The elastic constant C12, Young's modulus, elastic constant C44 and elastic constant C13 of crystals of three elements

For 15 crystals of three elements, the elastic constant C12, Young's modulus, elastic constant C44 and elastic constant C13 were computed with SevenNet-l3i5 in SevenNet 0.13.0, and the results appear in the table.

```
crystal,structure,C12 (GPa),Young's modulus (GPa),C44 (GPa),C13 (GPa)
Ti2MnRu,P4/mmm,141.7,89.28,20.64,147
Ga3SbAs2,P3m1,36.9,65.78,23.13,31
GaAlAs2,P4/mmm,75.0,73.50,19.21,49
Ga2SbAs,P-4m2,26.6,60.38,27.72,36
Si4SnC5,R3m,162.0,283.61,95.73,97
Ta2Nb3N5,P-6m2,248.8,477.00,179.67,152
Li4CuF5,I4/mmm,49.3,52.34,22.82,48
AgRu3Si2,P6/mmm,170.3,114.03,73.20,182
Al2Cu2Rh,R3m,111.5,131.64,48.19,110
Ta5VN6,P-62m,303.2,315.46,153.49,190
SnPb4Se5,I4/mmm,47.5,55.50,12.70,17
ZrRu3B2,P6/mmm,200.8,227.63,100.23,206
Al3InO6,R-3,131.5,249.61,68.79,63
NbMoB4,P6/mmm,239.5,244.67,67.40,210
GaB2As3,P3m1,38.2,104.78,36.63,60
```

Broadly, the crystals with the higher Young's moduli were also those with the higher elastic constants C44. Not every pair followed this tendency. Ti2MnRu had the higher Young's modulus (89.28 GPa against 60.38 GPa for Ga2SbAs), yet its elastic constant C44 was lower: 20.64 GPa against 27.72 GPa. The expected order also failed to hold for GaAlAs2 and Li4CuF5. It was GaAlAs2 that had the higher Young's modulus, 73.50 GPa against 52.34 GPa, but the elastic constant C44 of GaAlAs2 was lower, 19.21 GPa against 22.82 GPa for Li4CuF5. The 4 crystals that contain arsenic had a mean Young's modulus of 76.11 GPa, the rest one of 203.71 GPa.